For 13 crystals that contain manganese, the density and maximum zone-centre phonon frequency without LO shift were calculated with HSE06 in the unnamed code. The results are listed in the table below. The mean atomic masses are determined by the formulas, not by the calculations.

```
crystal,structure,density (g/cm³),"max. phonon at Γ, no LO shift (cm⁻¹)",mean atomic mass (u)
MnN,zinc blende,6.094,512.19,34.47
MnO,wurtzite,4.309,467.87,35.47
Mn2B,I4/mcm,8.004,633.84,40.23
MnCu2SiS4,Pmn2_1,3.718,527.77,42.29
MnSnO3,R-3,6.112,630.71,44.33
Sr2MnO3,Immm,5.233,526.76,46.36
Mn2P,I4/mcm,7.524,518.19,46.95
V7Mn,I4/mmm,6.779,314.97,51.44
MnAlCu2,Heusler,6.382,258.71,52.25
MnCo5Ni2,I4/mmm,8.220,314.78,58.37
MnCo2Ge,Heusler,8.704,279.56,61.36
MnNi4Ge3,Im-3m,8.561,263.76,63.45
MnTe,zinc blende,4.584,177.75,91.27
```

With some exceptions, the crystals with higher maximum zone-centre phonon frequencies without LO shift are those with lower mean atomic masses. The tendency does not hold for MnSnO3 and MnN. The maximum zone-centre phonon frequency without LO shift of MnSnO3, 630.71 cm⁻¹, is higher than that of MnN, 512.19 cm⁻¹, but its mean atomic mass, 44.33 u, is higher than the 34.47 u of MnN.

No crystal in the table exceeds the maximum zone-centre phonon frequency without LO shift of Mn2B, which is 633.84 cm⁻¹, and none falls below that of MnTe, which is 177.75 cm⁻¹. Among the 3 crystals that contain oxygen, the maximum zone-centre phonon frequency without LO shift averages 541.78 cm⁻¹, and among the others it averages 380.15 cm⁻¹.